# Calculated band gap and formation energy for crystals of space group Cc

What follows is a table of 9 crystals of space group Cc. The band gap and formation energy in it were calculated at the PBEsol level with GPAW.

```
crystal	band gap (eV)	formation energy (eV/atom)
AlInBSb3	0.0	0.17
Ag2GeTe3	0.0	-0.03
Ag2SnTe3	0.0	-0.08
Ag2SiTe3	0.2	-0.03
YSbSe3	0.3	-0.98
GeAs2CO	0.7	0.04
Al2GaSb3	0.9	-0.13
ScAlAsP	1.2	-0.63
WSnO5	1.7	-1.87
```

On the whole, formation energy and band gap move in opposite directions here. Where the formation energy is higher, the band gap is usually smaller. Compare GeAs2CO with Ag2SnTe3. Although GeAs2CO has the higher formation energy, 0.04 eV/atom against -0.08 eV/atom, its band gap of 0.7 eV is larger than that of Ag2SnTe3, 0.0 eV. A further case is Al2GaSb3 against YSbSe3. With -0.13 eV/atom against -0.98 eV/atom, Al2GaSb3 has the higher formation energy, but its band gap is larger: 0.9 eV against 0.3 eV.